### Computed density of states near the Fermi level and work function in a set of films that contain nickel

For 16 films that contain nickel, the density of states near the Fermi level and work function were calculated with r2SCAN, using VASP. The results are given in the following table. Structural relaxation had been carried out earlier with PBEsol, not with the method of these calculations.

```
crystal,crystal structure,film,DOS within 0.2 eV of the Fermi level (states/eV per atom),work function (eV)
CoNiCuRu(100),I-4m2,5.3 Å,1.64,4.93
VNi2(001),Immm,11.3 Å,1.17,4.96
VNi3(100),I4/mmm,8.7 Å,1.05,4.76
ZrNi(001),Cmcm,6.0 Å,0.97,3.86
FeNi(110),P4/mmm,7.0 Å,0.91,4.59
Ni3Te2(010),P2_1/m,3.7 Å,0.70,4.76
TiAl3NiPt(010),Amm2,3.9 Å,0.69,4.28
NiS2(110),Pa-3,5.9 Å,0.66,5.17
ZnGaNi2(110),P4/mmm,4.0 Å,0.64,4.68
CoNiSiGe(010),Pmn2_1,15.8 Å,0.60,4.82
NiPdGe2(100),Pmn2_1,3.5 Å,0.54,5.01
InNi2Sb(100),Pmn2_1,7.7 Å,0.48,4.57
Al2CoNi(100),Pmma,8.1 Å,0.46,4.90
Ni2SiGe(010),P2_1/m,6.8 Å,0.40,4.79
Al3Ni(010),C2/m,8.3 Å,0.38,4.37
NiPdSiGe(110),Pmm2,9.3 Å,0.26,4.76
```

Among these crystals the density of states near the Fermi level is highest for CoNiCuRu(100) (1.64 states/eV per atom) and lowest for NiPdSiGe(110) (0.26 states/eV per atom). Within this set, the work function gives no clear indication of the density of states near the Fermi level. Of the crystals listed, 3 contain silicon. Their mean density of states near the Fermi level is 0.42 states/eV per atom, while that of the others is 0.79 states/eV per atom. Although VNi2(001) and NiPdGe2(100) are close in work function, at 4.96 eV and 5.01 eV, their density of states near the Fermi level is 1.17 states/eV per atom and 0.54 states/eV per atom respectively.